The table below gives the work function, mean nearest-neighbour distance and density of states near the Fermi level of 8 films that contain platinum, calculated with optB88-vdW in CP2K.

```
crystal,crystal structure,film,work function (eV),mean nearest-neighbour distance (Å),DOS within 0.2 eV of the Fermi level (states/eV per atom)
Pd2Pt(110),–,"8 Å, Pt at the surface",5.6,2.7131,2.3
PtW(110),P4/mmm,11.6 Å,4.9,2.6658,0.9
Pt2IrRuSi4(100),–,"7 Å, Ru at the surface",5.0,2.3708,0.6
Ni5Pd5Pt2Si5Ge3(100),–,"8 Å, Pt at the surface",4.9,2.3541,0.5
PtIrSi2(100),–,"7 Å, Ir at the surface",5.1,2.3711,0.5
NiPt2IrSi4(100),–,"7 Å, Ni at the surface",5.0,2.3362,0.4
Al2CuAgPt(001),–,"9 Å, Pt at the surface",4.8,2.5116,0.4
Ni3PtSi4(001),–,"11 Å, Pt at the surface",4.9,2.3002,0.4
```

Of the crystals in the table, Pd2Pt(110) has the largest mean nearest-neighbour distance, at 2.7131 Å, and Ni3PtSi4(001) has the smallest mean nearest-neighbour distance, at 2.3002 Å. The mean nearest-neighbour distance and the density of states near the Fermi level tend to rise together: crystals with a larger mean nearest-neighbour distance mostly show a higher density of states near the Fermi level. An exception can be seen in Al2CuAgPt(001), whose mean nearest-neighbour distance (2.5116 Å) is larger than that of Ni5Pd5Pt2Si5Ge3(100) (2.3541 Å), while its density of states near the Fermi level (0.4 states/eV per atom) is lower than that of Ni5Pd5Pt2Si5Ge3(100) (0.5 states/eV per atom).